I calculated the density of states near the Fermi level, band gap and volume per atom of 12 crystals that contain fluorine with PBE+D3(BJ) in VASP and list the results in the table below.

| crystal | structure | DOS within 0.2 eV of the Fermi level (states/eV per atom) | band gap (eV) | volume per atom (Å³) |
|---|---|---|---|---|
| WMoN2F2 | P-6m2 | 1.248 | 0.000 | 12.1 |
| VAsF | P3m1 | 0.614 | 0.000 | 14.1 |
| MoPF | P-6m2 | 0.777 | 0.000 | 14.6 |
| ReAsF | P-6m2 | 0.697 | 0.000 | 14.7 |
| NbSbF8 | C2/m | 0.257 | 0.000 | 14.8 |
| AgF2 | P2_1/c | 0.526 | 0.000 | 15.3 |
| NbSbAs2F2 | P-6m2 | 0.296 | 0.000 | 17.6 |
| ScCuBr2F2 | P4mm | 0.161 | 0.000 | 18.5 |
| CuSbBr2F2 | P4mm | 0.117 | 0.000 | 19.7 |
| NbBi2SbF2 | P-6m2 | 0.433 | 0.000 | 20.5 |
| CdHgPF | P-6m2 | 0.142 | 0.000 | 21.4 |
| Sb2AsPF | C2/m | 0.165 | 0.000 | 21.7 |

A larger volume per atom mostly goes along with a lower density of states near the Fermi level in this set. An exception: Sb2AsPF has a larger volume per atom than CuSbBr2F2 (21.7 Å³ against 19.7 Å³), yet its density of states near the Fermi level of 0.165 states/eV per atom is higher than the 0.117 states/eV per atom of CuSbBr2F2.

Although the volume per atom of MoPF (14.6 Å³) is close to that of NbSbF8 (14.8 Å³), their densities of states near the Fermi level differ markedly, at 0.777 states/eV per atom and 0.257 states/eV per atom. I find a mean volume per atom of 18.9 Å³ for the 5 crystals that contain antimony, and of 15.8 Å³ for all others.